**Computed densities of states near the Fermi level for crystals of the CsCl type**

For 10 crystals of the CsCl type, the table gives the densities of states near the Fermi level as obtained from WC calculations carried out with FLEUR MaX-R8.1. Before these calculations, the structures were relaxed with a different method, PBEsol. Unlike the other columns, the mean atomic mass needs no calculation. It is fixed by the formula alone.

<table>
<tr><th>crystal</th><th>mean atomic mass (u)</th><th>DOS within 0.2 eV of the Fermi level (states/eV per atom)</th></tr>
<tr><td>RuSi</td><td>64.6</td><td>0.12</td></tr>
<tr><td>TiOs</td><td>119.0</td><td>0.19</td></tr>
<tr><td>LiAu</td><td>102.0</td><td>0.25</td></tr>
<tr><td>CaPd</td><td>73.2</td><td>0.40</td></tr>
<tr><td>AlNi</td><td>42.8</td><td>0.41</td></tr>
<tr><td>YAu</td><td>142.9</td><td>0.61</td></tr>
<tr><td>LaAg</td><td>123.4</td><td>1.06</td></tr>
<tr><td>YCd</td><td>100.7</td><td>1.15</td></tr>
<tr><td>ZrCu</td><td>77.4</td><td>1.35</td></tr>
<tr><td>ZnCo</td><td>62.2</td><td>1.46</td></tr>
</table>

The highest density of states near the Fermi level in the table belongs to ZnCo (1.46 states/eV per atom), the lowest to RuSi (0.12 states/eV per atom). For these crystals, the density of states near the Fermi level and the mean atomic mass appear to be unrelated.